Using UPET 0.3.1 with PET-OMAD-S, the shear modulus and entropy at 298 K were calculated for 11 crystals that contain thallium, and the results are collected below.

```
crystal,shear modulus (GPa),entropy at 298 K (J/(K·mol of atoms))
Y3TlC (Pm-3m),64,36.5
TlCu2S2 (I4/mmm),19,40.5
Ca3Tl2Cd (P-3m1),21,46.4
LiTlSe2 (I-42d),12,39.3
Ca3TlCd2 (P-3m1),21,45.6
LiTl (CsCl type),16,41.5
TlBiSe2 (R-3m),19,51.6
Y3Zn2Tl (P-3m1),28,44.3
Y2TlAg (Heusler),26,48.5
LiTlGe (half-Heusler),21,39.6
TlBiS2 (R-3m),22,45.3
```

The shear modulus ranges from 12 GPa for LiTlSe2 to 64 GPa for Y3TlC. The entropy at 298 K and the shear modulus of these crystals do not appear to be related in any systematic way. A mean shear modulus of 39 GPa is found for the 3 entries that contain yttrium, as against 19 GPa for the others.